# Calculated substitution energy and change in volume per atom of antimony-doped crystals

The table lists the substitution energy and change in volume per atom of 9 antimony-doped crystals, which we calculate with HSE06 in the unnamed plane-wave code.

```
crystal,crystal structure,defect,substitution energy (eV),change in volume (%)
IrSn2,fluorite,"Sb-doped, cell of 24 atoms",0.0,0.01
Zr5Ge3,P6_3/mcm,"Sb-doped, cell of 32 atoms",0.3,1.11
PtSn2,fluorite,"Sb-doped, cell of 24 atoms",0.4,0.25
InP,rock salt,"Sb-doped, cell of 32 atoms",0.5,2.22
TaGe2,P6_222,"Sb-doped, cell of 27 atoms",0.9,1.70
Sn3PbTe4,Cmmm,"Sb-doped, cell of 32 atoms",1.0,-1.22
CoSi2,fluorite,"Sb-doped, cell of 24 atoms",3.7,7.18
GaN,wurtzite,"Sb-doped, cell of 36 atoms",5.0,2.90
TiSi,Pnma,"Sb-doped, cell of 32 atoms",5.4,2.88
```

- Crystals with a higher substitution energy mostly have a larger change in volume per atom as well.
- A comparison of Sb-doped Sn3PbTe4 and Sb-doped Zr5Ge3 runs against this tendency. Sb-doped Sn3PbTe4 has the higher substitution energy of the two (1.0 eV against 0.3 eV), while its change in volume per atom (−1.22 %) is smaller than that of Sb-doped Zr5Ge3 (1.11 %).
- The change in volume per atom spans from −1.22 % for Sb-doped Sn3PbTe4 to 7.18 % for Sb-doped CoSi2.

The defects are neutral, and their energies refer to atoms exchanged with the pure elements.